For 12 bromine-doped crystals, we calculated the substitution energy, change in volume per atom and distance to the site's neighbours with PBEsol, running VASP 6.6.1. Here is what came out.

```
crystal      crystal structure                                                               defect  substitution energy (eV)  change in volume (%)  mean distance to neighbours (Å)
Cd2HgTe2Se                P3m1                                           Br-doped, cell of 24 atoms                     0.266                 2.570                            2.932
HgS                zinc blende                                           Br-doped, cell of 32 atoms                    -0.305                 2.428                            2.930
InAuTe2                    R3m                                           Br-doped, cell of 28 atoms                     0.179                 1.896                            3.098
SrCl2                     Pnnm                                           Br-doped, cell of 24 atoms                     0.400                 1.184                            3.006
CaCl2                     Pnnm                                           Br-doped, cell of 24 atoms                     0.438                 1.130                            2.842
Ag2S                      Cmcm  Br-doped, −2.4% biaxial strain in the (001) plane, cell of 24 atoms                     1.093                 0.727                            2.793
TlMo6Se8                   R-3                                           Br-doped, cell of 30 atoms                    -0.254                 0.597                            2.549
NaPt2Se3                P6_3mc                                           Br-doped, cell of 24 atoms                     0.698                 0.433                            2.651
ZnHgTeSe                  P3m1                                           Br-doped, cell of 36 atoms                    -0.320                -0.181                            2.906
AgI                   wurtzite                                           Br-doped, cell of 36 atoms                    -0.031                -0.762                            2.702
Mg3Cu2As2Te             P4/mmm                                           Br-doped, cell of 32 atoms                    -0.589                -1.031                            2.817
Ba2AgIO6                 Fm-3m                                           Br-doped, cell of 40 atoms                     3.679                -1.821                            1.875
```

Where the distance to the site's neighbours is larger, the change in volume per atom is usually larger too. Br-doped Mg3Cu2As2Te and Br-doped TlMo6Se8 go against this. The distance to the site's neighbours of Br-doped Mg3Cu2As2Te is larger (2.817 Å versus 2.549 Å), but its change in volume per atom, -1.031 %, is smaller than the 0.597 % of Br-doped TlMo6Se8.

Likewise, Br-doped ZnHgTeSe has a larger distance to the site's neighbours than Br-doped Ag2S (2.906 Å and 2.793 Å), while its change in volume per atom is smaller, with -0.181 % for Br-doped ZnHgTeSe and 0.727 % for Br-doped Ag2S. The distance to the site's neighbours ranges from 1.875 Å for Br-doped Ba2AgIO6 up to 3.098 Å for Br-doped InAuTe2. The defects are neutral, and their energies are for atoms exchanged with the pure elements.